**Lattice parameter a and lattice parameter b of crystals of space group Cmmm that contain nickel: calculated values**

Calculations with r2SCAN+rVV10 in the unnamed code gave the lattice parameter a and lattice parameter b of 7 crystals of space group Cmmm that contain nickel, which the table reports.

```
crystal	a (Å)	b (Å)
Ba3Ni	6.345	13.6646
In3Ni2Ag	5.580	9.0558
In3Ni2Au	5.574	9.0171
BaNi3O4	5.352	10.8052
In3Ni2Cu	5.304	8.8836
In3CoNi2	5.124	9.1877
Al6CoNi3Ru2	4.119	12.3527
```

Ba3Ni shows the largest lattice parameter a in the table, 6.345 Å. The smallest lattice parameter a, 4.119 Å, belongs to Al6CoNi3Ru2. No consistent trend connects the lattice parameter a with the lattice parameter b here.